**Mean nearest-neighbour distance and formation energy for a set of crystals that contain nickel**

Listed here are 9 crystals that contain nickel with their mean nearest-neighbour distance and formation energy, calculated with SevenNet-l3i5 in SevenNet 0.13.0.

```
crystal	structure	mean nearest-neighbour distance (Å)	formation energy (eV/atom)
NiCN2	Cmcm	1.4534	0.252
CoNiPtRu	Pmmm	2.5841	0.063
FeCo2Ni	P-6m2	2.4550	0.045
In2Ni6BiSb	Pmm2	2.5301	-0.042
Fe2Co3Ni3	P4mm	2.4612	-0.047
NiSe	NiAs type	2.4994	-0.240
Ni4SiGe3	Pm	2.3450	-0.364
Sc2NiGeN4	P-6m2	1.9876	-0.589
ScNiSb	half-Heusler	2.6473	-0.909
```

No clear relation between the formation energy and the mean nearest-neighbour distance is apparent in these data. ScNiSb has the largest mean nearest-neighbour distance, at 2.6473 Å, and NiCN2 the smallest, at 1.4534 Å.